Crystals that contain tungsten with their computed shear modulus and mean nearest-neighbour distance

This entry collects 12 crystals that contain tungsten. For each one, the shear modulus and mean nearest-neighbour distance were calculated with MACE-MPA-0, and the runs were done in MACE.

```json
[
  {"crystal": "Nb2WMo", "structure": "Pmm2", "shear modulus (GPa)": 80.7, "mean nearest-neighbour distance (Å)": 2.7745},
  {"crystal": "W3Mo4", "structure": "C2/m", "shear modulus (GPa)": 130.8, "mean nearest-neighbour distance (Å)": 2.7362},
  {"crystal": "WAs2", "structure": "I4/mmm", "shear modulus (GPa)": 29.4, "mean nearest-neighbour distance (Å)": 2.6939},
  {"crystal": "TaAl5CuW", "structure": "P4/mmm", "shear modulus (GPa)": 73.5, "mean nearest-neighbour distance (Å)": 2.6476},
  {"crystal": "TaW3Si4Ge4", "structure": "Cm", "shear modulus (GPa)": 143.8, "mean nearest-neighbour distance (Å)": 2.6462},
  {"crystal": "VW2SiGe5", "structure": "Cm", "shear modulus (GPa)": 128.3, "mean nearest-neighbour distance (Å)": 2.6342},
  {"crystal": "ZrWSi2", "structure": "Pmc2_1", "shear modulus (GPa)": 56.8, "mean nearest-neighbour distance (Å)": 2.5068},
  {"crystal": "GaWP", "structure": "C2", "shear modulus (GPa)": 68.7, "mean nearest-neighbour distance (Å)": 2.4827},
  {"crystal": "HfWN2", "structure": "P-3m1", "shear modulus (GPa)": 108.7, "mean nearest-neighbour distance (Å)": 2.2295},
  {"crystal": "Ta3W3C4", "structure": "P3m1", "shear modulus (GPa)": 110.1, "mean nearest-neighbour distance (Å)": 2.1577},
  {"crystal": "IrWO4", "structure": "I4_1md", "shear modulus (GPa)": 74.0, "mean nearest-neighbour distance (Å)": 2.0063},
  {"crystal": "W2MoTeO12", "structure": "P1", "shear modulus (GPa)": 77.4, "mean nearest-neighbour distance (Å)": 1.8733}
]
```

If you sort the entries by shear modulus, the mean nearest-neighbour distance does not follow any clear pattern. The largest mean nearest-neighbour distance in the table belongs to Nb2WMo, at 2.7745 Å. At the other end, W2MoTeO12 has the smallest mean nearest-neighbour distance, at 1.8733 Å. With a shear modulus of 73.5 GPa, TaAl5CuW is close to IrWO4 at 74.0 GPa. Their mean nearest-neighbour distances are not close, though, at 2.6476 Å and 2.0063 Å.